The table lists the maximum zone-centre phonon frequency without LO shift, elastic constant C12 and elastic constant C33 of 11 crystals that contain selenium, calculated with WC in SIESTA.

```
crystal             max. phonon at Γ, no LO shift (cm⁻¹)  C12 (GPa)  C33 (GPa)
ZnSnTeSe (P3m1)                                      195      26.29       54.6
ZnSe (wurtzite)                                      222      49.82      118.1
ZnAlSbSe (R3m)                                       345      35.60      101.9
Ga3CuP2Se2 (P-4m2)                                   363      34.45      111.3
ZnPbTeSe (P3m1)                                      205      27.06       61.5
SnPbSeS (R3m)                                        188      29.28       84.0
GaCuSe2 (I-42d)                                      244      55.61       88.3
Al2GaInSe6 (R3)                                      298      56.19      117.2
BaCa2PbSe (P4/mmm)                                   295      13.91       85.8
Zn3CdSeS3 (P3m1)                                     336      52.86      121.7
Sn2SeO3 (R-3m)                                       525      41.61      151.3
```

The maximum zone-centre phonon frequency without LO shift ranges from 188 cm⁻¹ for SnPbSeS to 525 cm⁻¹ for Sn2SeO3. There is a tendency for the elastic constant C33 to be higher when the maximum zone-centre phonon frequency without LO shift is higher. ZnAlSbSe and ZnSe go against this tendency. ZnAlSbSe has the higher maximum zone-centre phonon frequency without LO shift (345 cm⁻¹ against 222 cm⁻¹), yet its elastic constant C33 is lower: 101.9 GPa against 118.1 GPa. The mean maximum zone-centre phonon frequency without LO shift is 229 cm⁻¹ among the 3 crystals that contain lead and 316 cm⁻¹ among the rest.